### Films that contain silicon: electron affinity, minimum direct gap and ionisation energy

Listed are 10 films that contain silicon with their electron affinity, minimum direct gap and ionisation energy, all computed at the LDA level in SIESTA. Geometries come from a prior relaxation with PBEsol.

| crystal | crystal structure | film | electron affinity (eV) | minimum direct gap (eV) | ionisation energy (eV) |
|---|---|---|---|---|---|
| In2Si2O7(110) | C2/m | 15.6 Å | 5.389 | 2.30 | 7.524 |
| Si5Ge(100) | I-4m2 | 3.9 Å, H-capped | 3.079 | 2.05 | 5.127 |
| SiGe3(10-10) | P6_3mc | 3.4 Å, H-capped | 3.172 | 1.81 | 4.942 |
| Ca2Si2As3Br3(010) | Cm | 8.2 Å | 4.390 | 1.12 | 5.506 |
| HfSiC2(11-20) | R3m | 9.8 Å | 3.026 | 0.90 | 3.776 |
| Si3N4(0001) | P6_3/m | 7.3 Å | 4.204 | 1.83 | 5.961 |
| CsKSiF6(110) | F-43m | 12.1 Å | 1.216 | 6.78 | 7.988 |
| SiO2(0001) | P3_121 | 9.1 Å | 4.984 | 3.74 | 8.662 |
| Si2CN4(100) | Aea2 | 11.0 Å | 3.248 | 3.62 | 6.826 |
| SiGe(001) | C2/c | 8.3 Å, H-capped | 3.679 | 1.42 | 5.098 |

Crystals with a higher ionisation energy mostly have a larger minimum direct gap. Ca2Si2As3Br3(010) is an exception: its ionisation energy is higher than that of SiGe3(10-10) (5.506 eV against 4.942 eV), yet its minimum direct gap is smaller (1.12 eV against 1.81 eV).